Calculated density, formation energy and volume per atom of crystals of four elements

For 17 crystals of four elements, the density, formation energy and volume per atom were calculated with VASP 6.6.1 at the BEEF-vdW level. The results are given in the table. The mean atomic mass was determined from the formula of each crystal, not from the calculations.

| crystal | structure | density (g/cm³) | mean atomic mass (u) | formation energy (eV/atom) | volume per atom (Å³) |
|---|---|---|---|---|---|
| CdCu2SnTe4 | I-42m | 5.62 | 108.58 | -0.22 | 32.069 |
| ZrCdCu2Te4 | Aem2 | 5.45 | 105.14 | -0.29 | 32.029 |
| CdCu2SiTe4 | Aem2 | 5.39 | 97.25 | -0.10 | 29.942 |
| ZrHf2W3N6 | P3 | 12.72 | 90.31 | -0.93 | 11.788 |
| Hg2GeSnP4 | I-4 | 5.91 | 89.55 | 0.11 | 25.154 |
| MgCdPb2P4 | I-4 | 5.03 | 84.38 | -0.01 | 27.869 |
| Ti4Pd3PtGe4 | P-43m | 7.69 | 83.03 | -0.58 | 17.919 |
| BaSrCu2Ge6 | Amm2 | 6.06 | 78.78 | -0.32 | 21.585 |
| ZrTaAlC | P6_3mc | 8.21 | 77.79 | -0.64 | 15.740 |
| Ti2MnCoSb2 | R3m | 6.96 | 75.52 | -0.35 | 18.007 |
| HfTaVN3 | P-6 | 11.19 | 75.40 | -1.04 | 11.189 |
| MgCdSn2P4 | I-4 | 3.96 | 62.25 | -0.22 | 26.117 |
| BaBiAsO6 | P312 | 5.88 | 57.47 | -1.59 | 16.217 |
| Ni4WMo3S16 | C2 | 4.97 | 50.81 | -0.34 | 16.963 |
| MgCdGe2P4 | I-4 | 3.66 | 50.73 | -0.22 | 23.006 |
| Ca6SiGeO2 | P4/mmm | 2.90 | 37.32 | -1.55 | 21.404 |
| Ca6SiGeO2 | Fm-3m | 2.90 | 37.32 | -1.55 | 21.405 |

The formation energy ranges from -1.59 eV/atom for BaBiAsO6 to 0.11 eV/atom for Hg2GeSnP4. The volume per atom and the formation energy are found to rise together in most cases. Not every pair fits. For CdCu2SnTe4 the volume per atom is 32.069 Å³ and the formation energy is -0.22 eV/atom. For Hg2GeSnP4 they are 25.154 Å³ and 0.11 eV/atom. The formation energy of CdCu2SnTe4 is lower, although its volume per atom is larger.